**Calculated volume per atom, band gap and formation energy for crystals that contain oxygen**

I ran PBE calculations in VASP for 13 crystals that contain oxygen. The table gives their volume per atom, band gap and formation energy.

\begin{tabular}{lrrr}
\hline
crystal & volume per atom (Å³) & band gap (eV) & formation energy (eV/atom) \\
\hline
AlRuO3 (cubic perovskite) & 10.16 & 0.0 & -1.086 \\
NaLiSc2O4 (C2/m) & 11.29 & 4.0 & -2.898 \\
La3Al2FeO9 (P4/mmm) & 11.18 & 0.0 & -2.987 \\
RbLaSn2O6 (P4/mmm) & 14.07 & 1.0 & -2.088 \\
InCuH2O2 (P-4m2) & 11.32 & 0.0 & -0.532 \\
MgTi2O5 (Pmmn) & 12.52 & 3.1 & -2.884 \\
MnCdPb2O4 (P4/mmm) & 16.51 & 0.0 & -1.072 \\
Zn3Al2GaTl3O12 (Cm) & 12.41 & 0.6 & -1.548 \\
AlInO3 (Imma) & 10.31 & 1.7 & -2.204 \\
TaSn2SbO6 (I4/m) & 14.63 & 0.6 & -1.604 \\
Cr3NiO6 (R3) & 9.79 & 0.0 & -1.681 \\
AlPbO2 (P6\_3/mmc) & 19.68 & 0.0 & -1.272 \\
Ca2ZrHfO6 (P4mm) & 14.28 & 3.5 & -3.260 \\
\hline
\end{tabular}

Crystals with a larger band gap mostly have a lower formation energy. It is a tendency, not a strict rule. Against this, RbLaSn2O6 has a larger band gap than La3Al2FeO9 (1.0 eV against 0.0 eV). Its formation energy, -2.088 eV/atom, is higher than that of La3Al2FeO9, -2.987 eV/atom. The highest formation energy belongs to InCuH2O2, with -0.532 eV/atom. The lowest belongs to Ca2ZrHfO6, with -3.260 eV/atom. With PBE, calculated band gaps usually come out smaller than measured ones. Keep in mind that these calculations say nothing about whether each crystal can actually be made. A few are known only on paper.